# Elastic constant C12, elastic constant C11, Young's modulus and formation energy for a set of crystals of two elements

Below you will find 8 crystals of two elements, together with their elastic constant C12, elastic constant C11, Young's modulus and formation energy. These numbers were calculated using GPAW 26.7.0 and PBE.

```
crystal    structure  C12 (GPa)  C11 (GPa)  Young's modulus (GPa)  formation energy (eV/atom)
BeSe     zinc blende         50     127.03                  128.8                       -0.80
MgAu       CsCl type         73     102.42                   82.0                       -0.62
HfAl2    cubic Laves         51     254.21                  221.4                       -0.44
InAs            Pa-3         32      81.47                   65.1                       -0.14
SiGe        wurtzite         40     157.13                  132.6                        0.05
Si3Sn            R3m         37     134.88                  114.3                        0.14
Mg7Ta          Fm-3m         43      71.27                   74.9                        0.17
GePb     zinc blende         28      52.81                   44.3                        0.23
```

The highest formation energy in this table is that of GePb, 0.23 eV/atom, while the lowest is that of BeSe, -0.80 eV/atom. As a rule, crystals with a higher elastic constant C12 have a lower formation energy, though there are exceptions. Not every pair follows this. The formation energy of Mg7Ta (0.17 eV/atom) is higher than that of InAs (-0.14 eV/atom), even though Mg7Ta has a higher elastic constant C12, 43 GPa against 32 GPa.